Calculations with HSE06 in VASP supplied the ionisation energy, electron affinity and band gap shown for the 14 films that contain germanium in this table. The crystal structures used here had been relaxed beforehand with r2SCAN.

| crystal | crystal structure | film | ionisation energy (eV) | electron affinity (eV) | band gap (eV) |
|---|---|---|---|---|---|
| BaAlGeF(101) | P4/nmm | 7.7 Å | 2.329 | 1.97 | 0.4 |
| SrGe2(11-20) | CdI2 type | 4.1 Å | 3.854 | 3.52 | 0.3 |
| GeSnSb2Te5(010) | Cm | 6.2 Å | 4.804 | 3.66 | 1.1 |
| Sc2GeTe4(100) | I-4m2 | 5.9 Å | 5.265 | 3.84 | 1.4 |
| Ga2GeS(110) | I-42d | 15.8 Å | 5.301 | 3.71 | 1.6 |
| AlGeP(11-20) | P3m1 | 9.8 Å | 5.388 | 4.54 | 0.9 |
| Si2Ge3Sn(100) | Pmn2_1 | 4.0 Å, H-capped | 5.407 | 2.61 | 2.8 |
| HfGeN2O(010) | Cc | 12.3 Å | 5.566 | 2.58 | 3.0 |
| ZnCu2GeSe2S2(010) | Pmn2_1 | 13.2 Å | 5.620 | 3.84 | 1.8 |
| MgGeP2(010) | Pna2_1 | 16.3 Å | 5.895 | 3.80 | 2.1 |
| MgSc2GeO6(010) | P2_1/c | 10.6 Å | 7.422 | 2.79 | 4.6 |
| ThGeO4(001) | I4_1/a | 8.6 Å | 7.851 | 2.29 | 5.6 |
| TiGeO4(010) | Cmmm | 6.4 Å | 8.991 | 5.63 | 3.4 |
| GeO2(001) | P4_12_12 | 7.2 Å | 9.165 | 5.19 | 4.0 |

The ionisation energy and the band gap move largely in step, and a larger band gap is found mostly among the crystals whose ionisation energy is higher. Not every pair follows it, however. For AlGeP(11-20) the ionisation energy is 5.388 eV and for Sc2GeTe4(100) it is 5.265 eV, so AlGeP(11-20) has the higher ionisation energy, but its band gap of 0.9 eV is smaller than the 1.4 eV found for Sc2GeTe4(100).

The largest band gap in the set belongs to ThGeO4(001) (5.6 eV), and the smallest belongs to SrGe2(11-20) (0.3 eV). The 5 crystals that contain oxygen have a mean band gap of 4.1 eV, while the remaining ones average 1.4 eV.